### Outward shift of the neighbours and maximum shift of a host atom of oxygen vacancies: calculated values

The table lists the outward shift of the neighbours and maximum shift of a host atom of 14 oxygen vacancies, as calculated with MACE-MPA-0 in MACE 0.3.16.

| crystal | crystal structure | defect | mean outward shift of neighbours (Å) | max. shift of a host atom (Å) |
|---|---|---|---|---|
| Re3MoO12 | P4/mmm | O vacancy (site 4 of 4), cell of 31 atoms | 0.05 | 0.15 |
| Al2O3 | R3m | O vacancy (site 2 of 3), cell of 34 atoms | −0.11 | 0.74 |
| Zr2HfSiO8 | I-4 | O vacancy (4-fold site), cell of 23 atoms | −0.06 | 0.15 |
| LuYTa2O8 | C2 | O vacancy (site 4 of 4), cell of 23 atoms | 0.13 | 0.15 |
| ZrO2 | P2_1/c | O vacancy (3-fold site), cell of 23 atoms | 0.06 | 0.11 |
| SiGe3O8 | C2/m | O vacancy (site 3 of 3), cell of 35 atoms | 0.09 | 0.35 |
| Zr3HfO8 | Amm2 | O vacancy (site 2 of 6), cell of 23 atoms | 0.03 | 0.08 |
| CaGa4O7 | C2/c | O vacancy (site 1 of 4), cell of 23 atoms | −0.27 | 0.38 |
| LiCuO | Cmme | O vacancy, cell of 23 atoms | −0.13 | 0.30 |
| Ba2ZnHgO4 | P4/mmm | O vacancy (6-fold site), +2% biaxial strain in the (001) plane, cell of 31 atoms | 0.08 | 0.27 |
| Hf2TiSiO8 | Cmm2 | O vacancy (site 2 of 4), cell of 23 atoms | 0.27 | 0.36 |
| HfTi2NbO8 | Pmmm | O vacancy (next to 2 Nb and 1 Ti), cell of 35 atoms | −0.10 | 0.21 |
| ZrHfO4 | P-4m2 | O vacancy (next to 2 Zr), +2.4% biaxial strain in the (001) plane, cell of 23 atoms | 0.07 | 0.16 |
| HfO2 | P2_1/c | O vacancy (3-fold site), cell of 23 atoms | 0.09 | 0.15 |

The largest maximum shift of a host atom in the table is found for the O vacancy in Al2O3 (0.74 Å), the smallest for the O vacancy in Zr3HfO8 (0.08 Å). The values show no evident connection between the maximum shift of a host atom and the outward shift of the neighbours.